For 16 crystals that contain oxygen, we calculated the effective electron mass and density with RPBE in VASP 6.6.1, and the results are collected in the table below. The column of mean atomic masses follows from the composition alone and required no calculation.

| crystal | mean atomic mass (u) | electron mass (mₑ) | density (g/cm³) |
|---|---|---|---|
| LiNbO3 (R3c) | 29.6 | 1.216 | 4.278 |
| Ba2TaAlO6 (Fm-3m) | 57.9 | 0.940 | 7.175 |
| SrTi2PbO6 (Fm-3m) | 48.7 | 0.653 | 6.374 |
| ZrHfSiGeO8 (I-4m2) | 41.5 | 0.627 | 5.820 |
| SrHfAl2O6 (R32) | 41.6 | 0.611 | 6.432 |
| SnC2O6 (C222) | 26.5 | 0.595 | 3.497 |
| BaSrZr2O6 (Fm-3m) | 50.3 | 0.528 | 5.503 |
| HfAl2PbO6 (P4/mmm) | 53.6 | 0.514 | 8.363 |
| BaSrHf2O6 (P4/mmm) | 67.8 | 0.502 | 7.604 |
| ZrHfGeSnO8 (I-4) | 49.1 | 0.477 | 7.097 |
| Si2N2O (Cmc2_1) | 20.0 | 0.448 | 2.692 |
| HfTiGe2O8 (Immm) | 41.6 | 0.440 | 6.274 |
| Na2LaLuO4 (I-4m2) | 53.0 | 0.414 | 5.790 |
| SiO2 (rutile) | 20.0 | 0.408 | 4.060 |
| ZrHfPb2O6 (P4mm) | 78.0 | 0.346 | 8.547 |
| Mg3CdO4 (P-43m) | 31.2 | 0.285 | 3.781 |

Comparing the effective electron mass with the density across the table reveals no clear trend.